## Poisson's ratio, maximum zone-centre phonon frequency without LO shift and mean nearest-neighbour distance for a set of crystals that contain oxygen

Calculated Poisson's ratio, maximum zone-centre phonon frequency without LO shift and mean nearest-neighbour distance are given for 16 crystals that contain oxygen, using MACE-MPA-0+D3(BJ) as implemented in MACE 0.3.16. The formula alone determines the mean atomic mass listed in the table.

| crystal | Poisson's ratio | max. phonon at Γ, no LO shift (cm⁻¹) | mean nearest-neighbour distance (Å) | mean atomic mass (u) |
|---|---|---|---|---|
| KHf2BiO6 (Amm2) | 0.276 | 768.82 | 2.14 | 70.11 |
| LaTaSn2O6 (C2/m) | 0.316 | 749.90 | 2.10 | 65.33 |
| ZnCdPbO4 (Pmma) | 0.360 | 563.10 | 2.08 | 64.14 |
| YInCO (P6_3mc) | 0.302 | 452.21 | 2.24 | 57.93 |
| Ca2TaBiO6 (C2/m) | 0.337 | 736.70 | 2.10 | 56.61 |
| Ce2SnO6 (P-3m1) | 0.338 | 531.58 | 2.26 | 54.99 |
| NaLiTa2O6 (Fm-3m) | 0.277 | 988.95 | 2.14 | 48.78 |
| LuAlGa2O6 (Cm) | 0.315 | 806.06 | 1.87 | 43.74 |
| AlGaIn2O6 (R3) | 0.291 | 646.01 | 1.96 | 42.23 |
| HfSi2SnO8 (P2) | 0.324 | 907.47 | 1.82 | 40.11 |
| LaSc2GaO6 (R3) | 0.313 | 657.15 | 2.05 | 39.45 |
| TaNbAl2O8 (P2) | 0.303 | 812.15 | 1.90 | 37.98 |
| Al2AsCNO (R-3m) | 0.323 | 732.95 | 1.96 | 28.48 |
| SrSc2B2O7 (R32) | 0.389 | 1192.35 | 1.60 | 25.93 |
| AgAsH4O4 (P2/m) | 0.345 | 3676.28 | 1.24 | 25.08 |
| Li8SnO6 (P6_3cm) | 0.269 | 655.53 | 1.95 | 18.01 |

The data show a tendency for mean nearest-neighbour distance to be larger where mean atomic mass is higher. For LaTaSn2O6 and Ce2SnO6, the trend is reversed: 65.33 u against 54.99 u in mean atomic mass, but 2.10 Å against 2.26 Å in mean nearest-neighbour distance, so the mean nearest-neighbour distance of LaTaSn2O6 is smaller. With 2.26 Å, the mean nearest-neighbour distance of Ce2SnO6 is the largest in the set. At the other end, AgAsH4O4 has 1.24 Å.